Calculated values of substitution energy and change in volume per atom for antimony-doped crystals

All values in the table below are results of calculations with PET-OMat-S in UPET 0.3.1. They give the substitution energy and change in volume per atom of 11 antimony-doped crystals.

```
crystal      crystal structure                                                               defect  substitution energy (eV)  change in volume (%)
SnPb3TeSe3                  Cm                                           Sb-doped, cell of 32 atoms                       1.0                −0.418
HfNi3                 P6_3/mmc                                           Sb-doped, cell of 24 atoms                       1.7                 0.034
SnSiO4                    Cmmm                                           Sb-doped, cell of 24 atoms                       1.9                 0.506
FeCu2SnS4                 Fmm2                                           Sb-doped, cell of 32 atoms                       0.9                 0.555
Zr3Ti3SiGe2              P-62m                                           Sb-doped, cell of 54 atoms                       0.2                 0.787
Zn3HgS4                  P-4m2  Sb-doped, +1.2% biaxial strain in the (001) plane, cell of 32 atoms                       1.3                 1.291
Sc4Ir7Si6                Im-3m                                           Sb-doped, cell of 34 atoms                       1.1                 1.704
Si3Ge5Sn3C                P3m1                                           Sb-doped, cell of 36 atoms                       0.7                 1.804
GaN                   wurtzite                                           Sb-doped, cell of 36 atoms                       4.2                 2.963
MnSiN2                  Pna2_1                                           Sb-doped, cell of 32 atoms                       5.0                 3.515
Si6Ge5C                   Pmm2                                           Sb-doped, cell of 24 atoms                       0.0                 3.546
```

The change in volume per atom ranges from −0.418 % for Sb-doped SnPb3TeSe3 to 3.546 % for Sb-doped Si6Ge5C. A relation between the substitution energy and the change in volume per atom is not apparent from these data. All defects considered are neutral. Their energies are given for exchange of atoms with the pure elements.